I calculated the net spin moments per atom of 10 crystals that contain manganese with PW91 in SIESTA, and the table below lists the results. I used structures relaxed with PBEsol as input for these calculations. The mean atomic mass is determined by the formula and is not a computed result.

| crystal | structure | net moment per atom (μB) | mean atomic mass (u) |
|---|---|---|---|
| LiMn2O3 | C2/c | 1.35 | 27.47 |
| MnCo2Ge | Heusler | 1.25 | 61.36 |
| KMnCuS2 | I-4m2 | 1.00 | 44.34 |
| Mn2Cu2AsP | P4mm | 0.81 | 57.14 |
| ZrMn2 | cubic Laves | 0.50 | 67.03 |
| VMnNi6 | Pmm2 | 0.47 | 57.25 |
| MnZnAl4Te8 | C2 | 0.36 | 89.22 |
| MnAl2B6 | C2/m | 0.26 | 19.31 |
| NbMnC2 | Amm2 | 0.24 | 42.97 |
| Li3LaMn2 | P6/mmm | 0.00 | 44.93 |

In this set the net spin moment per atom is smallest for Li3LaMn2 (0.00 μB) and largest for LiMn2O3 (1.35 μB). Knowing the net spin moment per atom of a crystal in this table tells me little about its mean atomic mass.